Density of states near the Fermi level and work function in a set of films that contain germanium

This entry holds the density of states near the Fermi level and work function of 8 films that contain germanium, as calculated with LDA in VASP. All structures had first been relaxed using PBEsol.

| crystal | crystal structure | film | DOS within 0.2 eV of the Fermi level (states/eV per atom) | work function (eV) |
|---|---|---|---|---|
| CoPtSiGe(110) | P4mm | 9.3 Å | 0.67 | 5.221 |
| WSiGe(100) | I4mm | 6.5 Å | 0.74 | 5.105 |
| Ni2Ge(010) | Pnma | 7.6 Å | 0.63 | 5.095 |
| PtGe2(010) | Pnnm | 9.3 Å | 0.60 | 4.922 |
| Rh2SiGe(010) | Pmc2_1 | 12.9 Å | 0.34 | 4.884 |
| NiGe(001) | Pnma | 5.7 Å | 0.55 | 4.585 |
| TiGe2(100) | Fddd | 6.2 Å | 0.89 | 4.283 |
| LaNi2SiGe(110) | I4mm | 6.2 Å | 0.67 | 3.993 |

The highest density of states near the Fermi level in the table belongs to TiGe2(100) (0.89 states/eV per atom), the lowest to Rh2SiGe(010) (0.34 states/eV per atom). Across these crystals, the density of states near the Fermi level does not follow the work function in any obvious way.